Calculated change in volume per atom and distance to the site's neighbours of point defects in crystals that contain tellurium

To get a feel for how such data can be read, we start from a table of 8 point defects in crystals that contain tellurium. Their change in volume per atom and distance to the site's neighbours were calculated with PBEsol in GPAW.

\begin{tabular}{lrrrr}
\hline
crystal & crystal structure & defect & change in volume (\%) & mean distance to neighbours (Å) \\
\hline
NaBiTe2 & R3m & 25\% Mg & -7.5 & 2.7938 \\
Mn3TeSe2 & P-3m1 & Cl-doped, cell of 36 atoms & -2.2 & 2.9763 \\
Li8TeS3 & Pm-3m & Br-doped, cell of 48 atoms & -1.1 & 2.7283 \\
TeSe5 & C2 & P-doped, +1.5\% biaxial strain in the (010) plane, cell of 36 atoms & -0.8 & 2.3868 \\
GeSnTeSe & R3m & Au-doped, cell of 28 atoms & -0.6 & 2.5642 \\
Te & P3\_221 & Bi-doped, cell of 27 atoms & 0.2 & 3.0111 \\
GeSnSb2Te3Se2 & Cm & 25\% Pb & 0.8 & 3.0586 \\
ZnCdTeSe & Pmm2 & 25\% Bi & 3.4 & 2.7166 \\
\hline
\end{tabular}

Reading down the column, we find that the change in volume per atom is largest for ZnCdTeSe with 25% Bi, at 3.4 %, and smallest for NaBiTe2 with 25% Mg, at −7.5 %. It is worth checking whether the distance to the site's neighbours and the change in volume per atom are related, but in this table there is no clear connection between them. The distance to the site's neighbours of Br-doped Li8TeS3 (2.7283 Å) is almost equal to that of ZnCdTeSe with 25% Bi (2.7166 Å), and yet their values of change in volume per atom are clearly apart: −1.1 % for Br-doped Li8TeS3 and 3.4 % for ZnCdTeSe with 25% Bi. It can also help to split the table into groups. The 5 crystals that contain selenium have a mean change in volume per atom of 0.1 %, while the rest have a mean of −2.8 %.